I calculated the elastic constant C11 and bulk modulus of 7 crystals that contain cadmium with SevenNet-l3i5 in SevenNet 0.13.0, and the results are in the table below.

```
crystal	structure	C11 (GPa)	bulk modulus (GPa)
Ba3CdP2O	P4/mmm	46	30.66
Mn3ZnCd2Te6	P312	61	45.70
Be3CdTe4	P-43m	64	44.12
MgCd5Se3S3	P3m1	71	48.93
ZnCd2S3	I-4m2	88	58.82
CdPbF4	P4/mmm	109	75.97
MgZn2CdO4	P3m1	157	114.38
```

As a rule, a higher bulk modulus goes with a higher elastic constant C11 in this table, with some exceptions. Compare Mn3ZnCd2Te6 and Be3CdTe4: the bulk modulus is higher for Mn3ZnCd2Te6 (45.70 GPa, against 44.12 GPa), but the elastic constant C11 is lower (61 GPa, against 64 GPa).